Calculated band gap and formation energy (method PBEsol, code Quantum ESPRESSO 7.5) are tabulated for 11 crystals that contain lead. The column for mean atomic mass is derived from the formula alone.

| crystal | structure | mean atomic mass (u) | band gap (eV) | formation energy (eV/atom) |
|---|---|---|---|---|
| LaYPt4Pb4 | P4mm | 184 | 0.0 | -0.4445 |
| SnPb3Se4 | Pm-3m | 132 | 0.0 | -0.5046 |
| Cd3PbTe4 | R3m | 132 | 0.9 | -0.2853 |
| CsPbBr3 | I4/mcm | 116 | 1.7 | -1.4324 |
| Cd3PbSe4 | R3m | 108 | 0.9 | -0.4698 |
| K4PbTe3 | I4/mcm | 93 | 1.0 | -0.7611 |
| LaTa3Pb3O12 | R3m | 79 | 3.0 | -2.4831 |
| PbHF | half-Heusler | 76 | 0.0 | -0.9246 |
| VMnPb3O8 | R3m | 66 | 0.8 | -1.6554 |
| PbTiO3 | Amm2 | 61 | 1.9 | -2.3882 |
| Nb2PbO6 | R3 | 54 | 2.7 | -2.4301 |

Crystals with a higher mean atomic mass tend to have a higher formation energy as well. CsPbBr3 has a higher mean atomic mass than K4PbTe3, 116 u against 93 u, but a lower formation energy, -1.4324 eV/atom against -0.7611 eV/atom. This runs against the trend.

LaTa3Pb3O12 versus VMnPb3O8 is a further counterexample: the mean atomic mass is higher for LaTa3Pb3O12 (79 u against 66 u), whereas the formation energy is lower for LaTa3Pb3O12 (-2.4831 eV/atom against -1.6554 eV/atom). Crystals that contain oxygen, 4 in total, average -2.2392 eV/atom in formation energy. The remaining crystals average -0.6889 eV/atom. These calculations do not show whether all of these crystals can be made. Some exist only on paper.